### Crystals that contain molybdenum: band gap and effective hole mass

Calculations with vdW-DF in SIESTA 5.4.2 supply the band gap and effective hole mass of 7 crystals that contain molybdenum, which the following table sets side by side. The structures come from an earlier relaxation with PBE+D3(BJ). The mean atomic mass does not come from the calculations. It follows directly from the chemical formula.

| crystal | band gap (eV) | hole mass (mₑ) | mean atomic mass (u) |
|---|---|---|---|
| WMoSe4 (P-6m2) | 0.85 | 0.87 | 99.28 |
| WMoSe2S2 (P-6m2) | 0.59 | 0.75 | 83.64 |
| WMoSe2S2 (Cm) | 0.86 | 0.75 | 83.64 |
| Mo2TeSeS2 (Pm) | 0.38 | 3.39 | 77.10 |
| Mo2Se3S (P2_1/m) | 0.76 | 0.90 | 76.81 |
| MoTeSe (Cm) | 0.57 | 1.41 | 100.84 |
| W3MoSe8 (Pmm2) | 0.86 | 0.84 | 106.60 |

The table shows an opposing tendency: a larger band gap usually goes with a smaller effective hole mass. Compare WMoSe4 with WMoSe2S2 (P-6m2). The band gap is larger for WMoSe4, 0.85 eV against 0.59 eV, and still the effective hole mass of WMoSe4 is larger: 0.87 mₑ against 0.75 mₑ. The 4 crystals that contain tungsten have a mean effective hole mass of 0.80 mₑ, while the others average 1.90 mₑ.